For 6 point defects in crystals that contain selenium, we worked out the outward shift of the neighbours, gap between filled and empty levels and maximum shift of a host atom. The method was PBE+D3(BJ), and the program was VASP. The table shows the values.

| crystal | crystal structure | defect | mean outward shift of neighbours (Å) | gap between filled and empty levels (eV) | max. shift of a host atom (Å) |
|---|---|---|---|---|---|
| BiSb3Te4Se2 | Cm | Se vacancy (next to 1 Bi and 5 Sb), cell of 29 atoms | -0.11 | 0.000 | 0.344 |
| BiSb3Te5Se | R3m | Te-on-Sb antisite (site 2 of 3), cell of 30 atoms | 0.02 | 0.000 | 0.152 |
| Zr2SeS3 | P3m1 | Se-on-S antisite (site 1 of 3), cell of 24 atoms | 0.03 | 0.351 | 0.037 |
| Ga4TeSe2S | P3m1 | Se-on-S antisite, cell of 32 atoms | 0.05 | 0.575 | 0.050 |
| BiSbTe2Se | R3m | Bi-on-Sb antisite, cell of 35 atoms | 0.05 | 0.152 | 0.076 |
| SnSeS | P2_1/m | Se vacancy, cell of 23 atoms | 0.09 | 0.461 | 0.474 |

There is a trend in the table. Crystals with a larger outward shift of the neighbours tend to have a larger gap between filled and empty levels. The Bi-on-Sb antisite in BiSbTe2Se and the Se-on-S antisite in Zr2SeS3 go against this trend. The outward shift of the neighbours of the Bi-on-Sb antisite in BiSbTe2Se is larger (0.05 Å against 0.03 Å). But its gap between filled and empty levels is smaller (0.152 eV against 0.351 eV). Taking only the 3 crystals that contain sulfur, the mean gap between filled and empty levels is 0.462 eV. Taking all the others, it is 0.051 eV.